**Comparing crystals of three elements by Young's modulus and formation energy**

In this example, the unnamed code and PBEsol were used to calculate the Young's modulus and formation energy for 14 crystals of three elements, and the results are collected in the table below.

```json
[
  {"crystal": "VSiO4 (I4_1md)", "Young's modulus (GPa)": 375.34, "formation energy (eV/atom)": -2.555},
  {"crystal": "MgZn4O5 (C2/m)", "Young's modulus (GPa)": 200.91, "formation energy (eV/atom)": -1.642},
  {"crystal": "LiOsO3 (R-3c)", "Young's modulus (GPa)": 231.62, "formation energy (eV/atom)": -1.411},
  {"crystal": "Lu2BiN (P4/nmm)", "Young's modulus (GPa)": 68.05, "formation energy (eV/atom)": -1.301},
  {"crystal": "GaCuO2 (Pna2_1)", "Young's modulus (GPa)": 89.63, "formation energy (eV/atom)": -1.206},
  {"crystal": "TaNbN (P3m1)", "Young's modulus (GPa)": 339.19, "formation energy (eV/atom)": -0.948},
  {"crystal": "YGaN2 (R-3m)", "Young's modulus (GPa)": 128.26, "formation energy (eV/atom)": -0.897},
  {"crystal": "Al3Ni2Rh (P-3m1)", "Young's modulus (GPa)": 148.52, "formation energy (eV/atom)": -0.773},
  {"crystal": "PdPtSi2 (Pmn2_1)", "Young's modulus (GPa)": 198.93, "formation energy (eV/atom)": -0.690},
  {"crystal": "HfTi3Ge2 (I4mm)", "Young's modulus (GPa)": 164.86, "formation energy (eV/atom)": -0.685},
  {"crystal": "Zr3Ge3N8 (R-3m)", "Young's modulus (GPa)": 202.73, "formation energy (eV/atom)": -0.673},
  {"crystal": "Si3P2N2 (P2_1/m)", "Young's modulus (GPa)": 147.81, "formation energy (eV/atom)": -0.419},
  {"crystal": "TiTa2Al9 (Fmmm)", "Young's modulus (GPa)": 247.39, "formation energy (eV/atom)": -0.358},
  {"crystal": "LiNi2Sn (Heusler)", "Young's modulus (GPa)": 81.73, "formation energy (eV/atom)": -0.286}
]
```

Among these crystals, VSiO4 has the highest Young's modulus (375.34 GPa). The lowest value, 68.05 GPa, is found for Lu2BiN. It is worth checking whether formation energy and Young's modulus are related. For these crystals, no clear link can be seen.